Calculated density of states near the Fermi level and Fermi velocity of crystals with the rock-salt structure that contain nitrogen

Listed: density of states near the Fermi level and Fermi velocity of 6 crystals with the rock-salt structure that contain nitrogen, computed with PBEsol in Elk 10.4.9. Prior to these calculations, all structures had been relaxed with PBE. The mean atomic mass is not a calculated result. It follows from the formula.

| crystal | mean atomic mass (u) | DOS within 0.2 eV of the Fermi level (states/eV per atom) | mean Fermi velocity (×10⁵ m/s) |
|---|---|---|---|
| TmN | 91 | 4.068 | 0.66 |
| TcN | 56 | 1.045 | 4.13 |
| MoN | 55 | 0.850 | 6.02 |
| NbN | 53 | 0.490 | 8.43 |
| ZrN | 53 | 0.337 | 10.09 |
| TiN | 31 | 0.423 | 7.06 |

A higher density of states near the Fermi level mostly goes with a lower Fermi velocity here. The trend is not followed by NbN and TiN. The density of states near the Fermi level of NbN is higher (0.490 states/eV per atom, against 0.423 states/eV per atom for TiN), while the Fermi velocity of NbN, at 8.43 ×10⁵ m/s, is higher than the 7.06 ×10⁵ m/s of TiN.